Crystals that contain indium: computed band gaps

BLYP calculations with SIESTA were performed for 8 crystals that contain indium, and the resulting band gaps are given in the table. The crystal structures had been relaxed beforehand with PBE. The values of the mean atomic mass are derived from the composition alone and are not results of the calculations.

| crystal | mean atomic mass (u) | band gap (eV) |
|---|---|---|
| InPb2BiO6 (Fm-3m) | 83.42 | 0.000 |
| Y3In2BN6 (P4mm) | 49.27 | 0.000 |
| Y3GaIn2N6 (P4mm) | 54.18 | 0.351 |
| Y3AlIn2N6 (P4mm) | 50.62 | 0.455 |
| In2O3 (Pbcn) | 55.53 | 0.715 |
| Sc4InB2N7 (Cm) | 29.59 | 0.947 |
| InAlN2 (Cm) | 42.45 | 1.341 |
| Al2GaInN4 (P1) | 36.82 | 2.054 |

Crystals with a higher mean atomic mass tend to show a smaller band gap. An exception is provided by In2O3 and Y3In2BN6: In2O3 has the higher mean atomic mass (55.53 u against 49.27 u), yet its band gap is larger (0.715 eV against 0.000 eV).